# Crystals that contain palladium: calculated mean nearest-neighbour distances

For 18 crystals that contain palladium, the table reports mean nearest-neighbour distances as obtained from calculations with PET-OMat-S. These calculations were carried out in UPET. Mean atomic masses are fixed by the composition. They do not depend on the calculations.

<table>
<tr><th>crystal</th><th>structure</th><th>mean atomic mass (u)</th><th>mean nearest-neighbour distance (Å)</th></tr>
<tr><td>LiAl2Pd</td><td>Heusler</td><td>42</td><td>2.64</td></tr>
<tr><td>TiPdSi2</td><td>Pmn2_1</td><td>53</td><td>2.56</td></tr>
<tr><td>TiPdSi2</td><td>Pmc2_1</td><td>53</td><td>2.47</td></tr>
<tr><td>MgZn2Pd</td><td>Heusler</td><td>65</td><td>2.72</td></tr>
<tr><td>Co2Pd2N</td><td>P4/mmm</td><td>69</td><td>2.10</td></tr>
<tr><td>Fe2Ni2Pd5Si</td><td>P4/mmm</td><td>79</td><td>2.61</td></tr>
<tr><td>LiPd3</td><td>Cu3Au type</td><td>82</td><td>2.74</td></tr>
<tr><td>Pd4SiGe3</td><td>P2_1/m</td><td>84</td><td>2.50</td></tr>
<tr><td>PdSbS</td><td>P2_13</td><td>87</td><td>2.54</td></tr>
<tr><td>CoPd3Te2S2</td><td>P3m1</td><td>87</td><td>2.58</td></tr>
<tr><td>MnPd2</td><td>Pnma</td><td>89</td><td>2.65</td></tr>
<tr><td>ZnPd2</td><td>Pnma</td><td>93</td><td>2.61</td></tr>
<tr><td>LaGa3Pd2</td><td>P6/mmm</td><td>93</td><td>2.76</td></tr>
<tr><td>SrPd</td><td>Cmcm</td><td>97</td><td>3.01</td></tr>
<tr><td>Cu4Au3PdSn4</td><td>Amm2</td><td>119</td><td>2.70</td></tr>
<tr><td>InPd2BiSb2</td><td>R3m</td><td>130</td><td>2.83</td></tr>
<tr><td>PdPt</td><td>P-3m1</td><td>151</td><td>2.77</td></tr>
<tr><td>Au3Pd</td><td>I4/mmm</td><td>174</td><td>2.88</td></tr>
</table>

At 3.01 Å, the mean nearest-neighbour distance of SrPd is the largest in the set. At 2.10 Å, that of Co2Pd2N is the smallest. Where the mean nearest-neighbour distance is larger, the mean atomic mass is usually higher as well. A counterexample is found in LiAl2Pd and Pd4SiGe3. With 2.64 Å against 2.50 Å, LiAl2Pd has the larger mean nearest-neighbour distance. With 42 u against 84 u, its mean atomic mass is still lower than that of Pd4SiGe3. The comparison of MgZn2Pd with PdSbS gives a further counterexample. Although MgZn2Pd has a larger mean nearest-neighbour distance than PdSbS (2.72 Å against 2.54 Å), its mean atomic mass is lower (65 u against 87 u). A similar mean nearest-neighbour distance does not imply a similar mean atomic mass. LiPd3 and PdPt have mean nearest-neighbour distances of 2.74 Å and 2.77 Å but mean atomic masses of 82 u and 151 u.